### Screening of films with (110) faces: minimum direct gap, ionisation energy and electron affinity

Listed below are the minimum direct gap, ionisation energy and electron affinity of 12 films with (110) faces, as obtained from calculations at the WC level with GPAW. The calculations were performed on structures that had been relaxed with r2SCAN beforehand.

```
crystal       crystal structure             film  minimum direct gap (eV)  ionisation energy (eV)  electron affinity (eV)
CsTlICl(110)               P4mm            6.8 Å                      3.4                    5.01                   1.588
BeS(110)            zinc blende           20.7 Å                      4.3                    6.42                   2.265
Mg2Si(110)         antifluorite            9.0 Å                      0.5                    3.83                   3.358
Ga2InP3(110)             Cmc2_1            3.9 Å                      2.2                    5.73                   3.546
AgInTe2(110)              I-42d            4.5 Å                      1.7                    5.50                   3.838
Si(110)                    Ia-3  9.3 Å, H-capped                      0.6                    4.51                   3.942
GaAs(110)           zinc blende           12.1 Å                      1.0                    4.92                   4.063
ZnSnAs2(110)              I-42d            4.1 Å                      1.2                    5.15                   4.249
TiO2(110)              I4_1/amd            6.7 Å                      2.2                    6.54                   4.337
ScAsO4(110)            I4_1/amd            9.5 Å                      3.5                    7.85                   4.367
BeSiAs2(110)              I-42d            7.5 Å                      1.0                    5.25                   4.743
TiSnS4(110)                Imma           10.0 Å                      0.8                    6.25                   5.400
```

Crystals with a higher ionisation energy tend to have a larger minimum direct gap as well, although the trend is not without exceptions. TiSnS4(110) and CsTlICl(110) go against this tendency. TiSnS4(110) has the higher ionisation energy of the two (6.25 eV against 5.01 eV). Yet its minimum direct gap is smaller: 0.8 eV against 3.4 eV. Among the crystals in the table, BeS(110) has the largest minimum direct gap, at 4.3 eV, and Mg2Si(110) has the smallest minimum direct gap, at 0.5 eV.